### Volume per atom and elastic constant C11 of crystals that contain cobalt

For this report, 15 crystals that contain cobalt were studied. Their volume per atom and elastic constant C11, as calculated with HSE06 in the unnamed plane-wave code, are shown in the table.

| crystal | structure | volume per atom (Å³) | C11 (GPa) |
|---|---|---|---|
| ZrCo2Si2 | I4/mmm | 13.111 | 366.71 |
| Al4Co2RhRu | I4/mmm | 12.158 | 397.16 |
| TiCo2Si2 | I4/mmm | 12.363 | 330.20 |
| FeCo2Pb | Heusler | 14.413 | 160.82 |
| CoPtCl6 | R-3 | 21.416 | 57.25 |
| Nb6CoRh | Pm-3 | 16.410 | 427.43 |
| In2Co | P4/mmm | 19.001 | 184.73 |
| CoPtH6 | R-3 | 7.233 | 87.18 |
| MnCoRhGe | F-43m | 13.133 | 225.65 |
| CoSn | P6/mmm | 16.345 | 265.84 |
| Al3Co2 | P-3m1 | 13.157 | 270.61 |
| Ti3Co4Cu | R-3m | 12.072 | 341.92 |
| Co3Pt | Cu3Au type | 12.725 | 167.37 |
| Ti2Co3Ir3 | R-3m | 12.797 | 538.40 |
| CoPtSi | half-Heusler | 13.440 | 403.29 |

The highest elastic constant C11 is found for Ti2Co3Ir3 and the lowest for CoPtCl6, with values of 538.40 GPa and 57.25 GPa. The elastic constant C11 and the volume per atom do not seem to be related in any clear way for these crystals. Taking only the 3 crystals that contain titanium, the mean elastic constant C11 comes out as 403.51 GPa, compared with 251.17 GPa for the remaining ones.